For this comparison I took 10 crystals of space group P-6m2 that contain silicon and calculated their mean nearest-neighbour distance and elastic constant C11 with SevenNet-0, using SevenNet.

```
crystal      mean nearest-neighbour distance (Å)  C11 (GPa)
Pd4SiGe                                    2.564        144
Ru8SiGe3                                   2.508        268
TiPdRu2Si2                                 2.498        164
Ru4SiGe                                    2.486        255
CaNi4Si2Pb                                 2.479        160
CoPdRu2Si2                                 2.437        257
AlCu4Si                                    2.428        180
ZrCo6Si3Ge3                                2.418        264
AlCo4Si                                    2.325        290
NbMoSiC                                    2.297        292
```

If I sort the table by elastic constant C11, NbMoSiC comes out on top at 292 GPa and Pd4SiGe at the bottom at 144 GPa. As a rule of thumb, the mean nearest-neighbour distance and the elastic constant C11 pull in opposite directions here: where the mean nearest-neighbour distance is larger, the elastic constant C11 tends to be lower.

Ru8SiGe3 and AlCu4Si break the pattern. With 2.508 Å, Ru8SiGe3 has the larger mean nearest-neighbour distance (against 2.428 Å for AlCu4Si), while its elastic constant C11 of 268 GPa is higher than the 180 GPa of AlCu4Si. The 3 crystals that contain cobalt average 270 GPa in elastic constant C11. The remaining ones average 209 GPa.